# A comparison of work function and maximum atomic spin moment in films that contain gold

The table below lists the work function and maximum atomic spin moment of 6 films that contain gold. All values were calculated with PBE in GPAW with local orbitals.

| crystal | crystal structure | film | work function (eV) | max. spin moment of an atom (μB) |
|---|---|---|---|---|
| Fe2CuAuBi2(001) | – | 8 Å, Bi at the surface | 3.85 | 2.640 |
| Fe2CuAuSb2(001) | – | 8 Å, Sb at the surface | 4.07 | 2.692 |
| Fe2CuAuP2(001) | – | 8 Å, P at the surface | 4.13 | 2.974 |
| Fe2Au7(111) | – | 9 Å, Fe at the surface | 4.43 | 3.062 |
| FeAuSe2(11-20) | R3m | 4.1 Å | 5.03 | 3.224 |
| Au7Mo2(111) | – | 9 Å, Mo at the surface | 5.07 | 0.089 |

FeAuSe2(11-20) has the largest maximum atomic spin moment in the table (3.224 μB), while the smallest maximum atomic spin moment belongs to Au7Mo2(111) (0.089 μB). The work function and the maximum atomic spin moment do not seem to be related in any clear way for these crystals. The maximum atomic spin moment of FeAuSe2(11-20) is 3.224 μB and that of Au7Mo2(111) is 0.089 μB, a clear difference, even though their work function is nearly the same (5.03 eV and 5.07 eV).